Below are the maximum gap near the Fermi level, maximum shift of a host atom and outward shift of the neighbours for 17 point defects in crystals that contain gallium. I obtained every value from PBEsol calculations run in Quantum ESPRESSO.

| crystal | crystal structure | defect | max. gap near the Fermi level (eV) | max. shift of a host atom (Å) | mean outward shift of neighbours (Å) |
|---|---|---|---|---|---|
| GaB5As6 | Pmm2 | B-on-As antisite (site 3 of 4), cell of 24 atoms | 0.20 | 0.278 | -0.246 |
| Ga3InP4 | R3m | Ga-on-P antisite (site 3 of 4), cell of 32 atoms | 0.35 | 0.084 | 0.074 |
| Ga2InN3 | P3m1 | Ga-on-N antisite (site 1 of 6), cell of 36 atoms | 0.51 | 0.363 | 0.351 |
| Al2Ga2As3P | Cm | Al vacancy (next to 4 As), cell of 31 atoms | 0.76 | 0.322 | -0.303 |
| GaP | zinc blende | P vacancy, cell of 31 atoms | 0.86 | 0.194 | -0.194 |
| Ga5InN6 | P3m1 | N vacancy (site 1 of 6), cell of 35 atoms | 0.96 | 0.257 | -0.074 |
| GaAgO2 | R-3m | Ga vacancy, cell of 27 atoms | 1.12 | 0.193 | 0.192 |
| GaInN2 | R3m | N vacancy (next to 3 Ga and 1 In), cell of 27 atoms | 1.41 | 0.330 | 0.048 |
| Al2GaInN4 | Pm | Ga-on-Al antisite (site 1 of 2), cell of 32 atoms | 1.74 | 0.051 | 0.047 |
| Ga3AlN4 | P3m1 | N vacancy (site 2 of 4), cell of 31 atoms | 1.83 | 0.079 | -0.071 |
| AlGa2N3 | Imm2 | Ga-on-Al antisite, cell of 30 atoms | 2.32 | 0.049 | 0.048 |
| AlGa2InO6 | Cm | O vacancy (next to 2 Ga), cell of 29 atoms | 2.42 | 0.211 | -0.202 |
| GaAlN2 | P-4m2 | Ga-on-Al antisite, cell of 32 atoms | 2.68 | 0.048 | 0.048 |
| Al2GaInO6 | R3 | Al vacancy (site 1 of 2), cell of 39 atoms | 2.84 | 0.384 | 0.185 |
| Sc2GaInO6 | R3 | Ga-on-Sc antisite (site 1 of 2), cell of 40 atoms | 3.06 | 0.089 | -0.069 |
| SrLaGaO4 | I4mm | Sr-on-La antisite, cell of 35 atoms | 3.60 | 0.153 | 0.077 |
| LaGaO3 | R-3c | La-on-Ga antisite, cell of 30 atoms | 3.73 | 0.685 | 0.224 |

Knowing the outward shift of the neighbours of a crystal here tells me little about its maximum shift of a host atom. Of the crystals in the table, the La-on-Ga antisite in LaGaO3 has the largest maximum shift of a host atom (0.685 Å) and the Ga-on-Al antisite in GaAlN2 the smallest maximum shift of a host atom (0.048 Å).